### Calculated change in volume per atom and maximum gap near the Fermi level for point defects in crystals that contain gallium

Below are 15 point defects in crystals that contain gallium. For each, change in volume per atom and maximum gap near the Fermi level were computed with PBE in VASP.

```
crystal,crystal structure,defect,change in volume (%),max. gap near the Fermi level (eV)
AlGa3In2P6,Cm,16.7% Cd,-0.27,0.792
Ga3InP4,P-43m,12.5% Si,1.03,0.415
GaAlN2,Pmc2_1,"B-doped, cell of 32 atoms",-3.74,3.003
Ga2AsP,P3m1,"Se-doped, cell of 36 atoms",2.08,0.484
Al2GaInP4,Pm,6.25% Ge,0.85,0.959
AlGa5N6,Cm,10% Zn,0.43,1.909
GaBP2,R3m,"Si-doped, +1.6% biaxial strain in the (0001) plane, cell of 28 atoms",0.72,0.809
AlGa3As3P,Amm2,8.33% Cd,1.19,0.461
YScGaN3,P3m1,"O-doped, −3% biaxial strain in the (0001) plane, cell of 24 atoms",0.56,0.728
Al5GaP6,C222,10% Si,-1.24,1.442
GaInP2,P-4m2,"Cd-doped, cell of 32 atoms",-0.25,0.722
AlGa3AsP3,Amm2,"Pb-doped, cell of 32 atoms",3.02,0.750
Al2GaN3,P6_3mc,16.7% O,2.81,1.032
AlGa2N3,P3m1,"As-doped, cell of 36 atoms",4.75,1.531
Al2GaInO6,R3,16.7% N,2.14,1.365
```

Across these rows, maximum gap near the Fermi level and change in volume per atom vary without a clear pattern.